We calculated the volume per atom and density of 19 crystals that contain scandium with r2SCAN in the unnamed code. The table gives the values. No calculation was needed for the mean atomic mass, which followed from the formula.

```
crystal                     volume per atom (Å³)  mean atomic mass (u)  density (g/cm³)
Cs3Sc2Br9 (P6_3/mmc)                        36.2                 86.27             3.96
CsScCl3 (P6_3/mmc)                          29.0                 56.84             3.25
ScSi2 (P6/mmm)                              16.8                 33.71             3.33
ScAgGe3 (cubic perovskite)                  23.8                 74.14             5.18
KScS2 (P4/mmm)                              22.2                 37.04             2.77
ScH (I4/mmm)                                11.8                 22.98             3.23
ScTl (rock salt)                            26.0                124.67             7.96
ScPt3Sb (Pm-3m)                             23.1                150.39            10.81
ScCrC2 (P6_3/mmc)                           10.2                 30.24             4.91
Sc2Al (P6_3/mmc)                            21.3                 38.96             3.04
ScTl2Co3 (P6/mmm)                           16.9                105.09            10.32
Sc2Al (I4/mmm)                              21.2                 38.96             3.05
ScAgTe2 (R-3m)                              26.9                102.01             6.29
ScBi2 (cubic Laves)                         30.9                154.31             8.29
Sc3ReBi (Pm-3m)                             28.5                106.01             6.17
LuScP2 (R-3m)                               19.9                 70.47             5.88
ScAl3N4 (P1)                                11.2                 22.74             3.36
ScAl3 (I4/mmm)                              17.6                 31.48             2.98
NaScTe2 (P4/mmm)                            27.4                 80.79             4.90
```

A higher density tended to go with a higher mean atomic mass in this set. Comparing ScCrC2 with CsScCl3 went against the tendency: the density of ScCrC2 was higher (4.91 g/cm³ against 3.25 g/cm³), yet its mean atomic mass was lower (30.24 u against 56.84 u).

Although the atoms of CsScCl3 were heavier, it was the less dense of the two because they took up more room, with a volume per atom of 29.0 Å³ against 10.2 Å³ for ScCrC2. In this set, the density was highest for ScPt3Sb, with 10.81 g/cm³, and lowest for KScS2, with 2.77 g/cm³. A mean density of 3.11 g/cm³ was found for the 4 crystals that contain aluminium, and one of 5.82 g/cm³ for all others.